**Overview of maximum atomic spin moment and substitution energy in tin-doped crystals**

Each of the 11 tin-doped crystals in the table was calculated with PBEsol in Quantum ESPRESSO 7.5, and the columns give the resulting maximum atomic spin moment and substitution energy.

```
crystal    crystal structure                                                                 defect  max. spin moment of an atom (μB)  substitution energy (eV)
GaNO4                    I-4                                             Sn-doped, cell of 24 atoms                             0.144                     2.163
Na3Sb                   Cmcm  Sn-doped, −1.2% biaxial strain in the (11-20) plane, cell of 32 atoms                             0.224                     1.466
NbPO5                 P4/nmm                                             Sn-doped, cell of 28 atoms                             0.309                     6.331
LiAlS2                   R3m                                             Sn-doped, cell of 28 atoms                             0.130                     2.142
MgMn2O4                 Fddd                                             Sn-doped, cell of 28 atoms                             3.678                     1.228
GaAlP2                   R3m   Sn-doped, +4.5% biaxial strain in the (0001) plane, cell of 28 atoms                             0.092                     2.332
InCo3BiS2               R-3m                                             Sn-doped, cell of 28 atoms                             0.237                    -0.813
Al3GaO6                   R3                                             Sn-doped, cell of 40 atoms                             0.132                     6.574
AlBiO3                   R3c                                             Sn-doped, cell of 40 atoms                             0.164                     0.650
Li2NbBiO6                 R3                                             Sn-doped, cell of 40 atoms                             0.090                    -0.749
ScAlO3                   R3c                                             Sn-doped, cell of 40 atoms                             0.124                     6.333
```

The data give no sign of a clear connection between maximum atomic spin moment and substitution energy.

Neutral defects are assumed throughout, and atoms are exchanged with the pure elements in computing their energies.